Listed are 9 crystals of space group P4mm together with their densities of states near the Fermi level. The numbers come from calculations with PBE, run in CP2K. Structures were relaxed with LDA first, and the properties were then calculated on those fixed structures with a different method. The mean atomic mass in the table is taken from the formula, not from the calculations.

```
crystal    DOS within 0.2 eV of the Fermi level (states/eV per atom)  mean atomic mass (u)
TiFeNiRe                                                        1.14                  87.2
Ti2InAg                                                         0.98                  79.6
Zr2InAg                                                         0.83                 101.3
Fe3Ni3Pt2                                                       0.80                  91.7
ZrRu2MoN2                                                       0.78                  69.6
CuPt                                                            0.74                 129.3
Hf2InAg                                                         0.62                 144.9
TaNbV2CN3                                                       0.59                  53.7
TaNbW2CN3                                                       0.36                  86.9
```

There is no clear trend linking the mean atomic mass to the density of states near the Fermi level in this set.